## Computed density of states near the Fermi level and formation energy: crystals that contain chromium

The density of states near the Fermi level and formation energy shown here for 14 crystals that contain chromium are calculated values. VASP was used, with PBEsol as the method. No calculation is needed for the mean atomic mass, which is given by the formula.

| crystal | structure | DOS within 0.2 eV of the Fermi level (states/eV per atom) | mean atomic mass (u) | formation energy (eV/atom) |
|---|---|---|---|---|
| CrNi4 | I4/m | 1.23 | 57 | -0.026 |
| Cr3Pt | P6_3/mmc | 1.18 | 88 | -0.010 |
| Cr3Re | P4/mmm | 1.05 | 86 | 0.037 |
| CrNi3 | I4/mmm | 0.95 | 57 | -0.021 |
| Cr4BC | I422 | 0.85 | 38 | -0.232 |
| CrNiSb | half-Heusler | 0.64 | 77 | 0.001 |
| CrCS | Pmn2_1 | 0.64 | 32 | 0.196 |
| ZrCrMoN3 | Imm2 | 0.60 | 47 | -0.828 |
| VCr2MoN4 | Pmm2 | 0.52 | 38 | -0.856 |
| TiCrN2 | P-6m2 | 0.50 | 32 | -1.178 |
| TiCrC2 | R-3m | 0.48 | 31 | -0.437 |
| Ta2CrSi6 | C222 | 0.40 | 65 | -0.481 |
| Ti3CrN4 | C2/m | 0.36 | 31 | -1.605 |
| CrReO6 | P4/mmm | 0.29 | 42 | -1.512 |

- In general, the formation energy is higher where the density of states near the Fermi level is higher.
- This does not hold for every pair. CrNi4 has a higher density of states near the Fermi level than CrCS (1.23 states/eV per atom against 0.64 states/eV per atom), but a lower formation energy (-0.026 eV/atom against 0.196 eV/atom).
- Of all crystals in the table, Ti3CrN4 has the lowest formation energy (-1.605 eV/atom) and CrCS the highest (0.196 eV/atom).